We begin with a table of 10 films that contain selenium, giving the surface energy and band gap of each as calculated with r2SCAN in the program VASP.

| crystal | crystal structure | film | surface energy (J/m²) | band gap (eV) |
|---|---|---|---|---|
| Li2Se(111) | antifluorite | 10.3 Å | 0.340 | 3.811 |
| Zn5TeSe2S2(100) | Imm2 | 4.0 Å | 0.335 | 2.299 |
| BaSe(110) | rock salt | 13.9 Å | 0.673 | 2.070 |
| SnPb2Se3(100) | Immm | 4.3 Å | 0.190 | 1.660 |
| ZnCu2GeSe2S2(110) | Pmn2_1 | 10.0 Å | 0.298 | 1.276 |
| InCuSe2(110) | I-42d | 8.2 Å | 0.415 | 0.901 |
| Sc2GeTe3Se(010) | Imm2 | 5.8 Å | 0.233 | 0.666 |
| HgSe(110) | zinc blende | 10.9 Å | 0.195 | 0.530 |
| Rb2Pd3Se4(010) | Fddd | 8.5 Å | 0.788 | 0.000 |
| Sn3TeSe2(100) | Immm | 6.5 Å | 0.442 | 0.000 |

The surface energy does not follow the band gap in any obvious way here. The highest surface energy in the table belongs to Rb2Pd3Se4(010), at 0.788 J/m², and the lowest to SnPb2Se3(100), at 0.190 J/m².